**Films with (110) faces and their work function and density of states near the Fermi level**

The table below lists the work function and density of states near the Fermi level of 12 films with (110) faces, calculated with LDA in Quantum ESPRESSO. Geometries come from an earlier relaxation with r2SCAN.

| crystal | crystal structure | film | work function (eV) | DOS within 0.2 eV of the Fermi level (states/eV per atom) |
|---|---|---|---|---|
| RhO2(110) | rutile | 12.7 Å | 6.8 | 0.74 |
| LaB6(110) | Pm-3m | 11.7 Å | 5.1 | 0.22 |
| Ta(110) | bcc | 9.3 Å | 5.0 | 1.33 |
| NiSi(110) | P2_13 | 9.5 Å | 4.9 | 0.41 |
| WAs(110) | I4_1md | 7.1 Å | 4.8 | 0.58 |
| MgIr2Si(110) | Heusler | 8.4 Å | 4.8 | 0.50 |
| TiRu2Si(110) | Heusler | 18.9 Å | 4.7 | 0.26 |
| LiRh2As(110) | Heusler | 10.3 Å | 4.3 | 0.44 |
| TaMoN(110) | P4/nmm | 10.8 Å | 4.1 | 0.39 |
| TiMoN(110) | I4_1md | 7.4 Å | 3.8 | 0.89 |
| TiH2(110) | fluorite | 13.9 Å | 3.6 | 0.54 |
| ScS(110) | rock salt | 9.1 Å | 3.3 | 0.76 |

Of all entries, Ta(110) has the highest density of states near the Fermi level (1.33 states/eV per atom) and LaB6(110) the lowest (0.22 states/eV per atom). In this set of crystals, the work function does not follow the density of states near the Fermi level in any clear way.